# Crystals of space group P-6m2 compared by elastic constant C13, elastic constant C44 and shear modulus

The elastic constant C13, elastic constant C44 and shear modulus of 13 crystals of space group P-6m2 were calculated with PET-OMat-S, using UPET 0.3.1, and are collected in the table.

```
crystal      C13 (GPa)  C44 (GPa)  shear modulus (GPa)
Ba2CuAuAs2        30.3       25.8                   29
Mn2PbSb           36.1       49.9                   30
ScVInC            48.9       58.5                   65
Ti4AlInC2         50.9       87.6                   98
Ti4ZnGaC2         54.5       65.8                   81
InCu2Ag3          64.5       32.2                   27
AgAu2Sb           70.3       24.8                   11
Co3Ag             87.0       41.4                   56
NiCu11            93.3       42.3                   52
NbCo6Si2Ge4      105.9       95.7                  106
Cr4GaSiC2        130.9      123.2                  107
TiNi6Si4         144.7       89.6                   71
TaW2C3           181.6      204.7                  221
```

Of all the entries, TaW2C3 has the highest shear modulus, at 221 GPa. The lowest is that of AgAu2Sb, at 11 GPa. Crystals with a higher elastic constant C44 mostly have a higher shear modulus as well. The tendency does not hold for Mn2PbSb and Co3Ag. Although Mn2PbSb has the higher elastic constant C44 of the two (49.9 GPa, 41.4 GPa), its shear modulus of 30 GPa is lower than the 56 GPa of Co3Ag. The mean shear modulus is 114 GPa over the 5 crystals that contain carbon and 48 GPa over the remainder.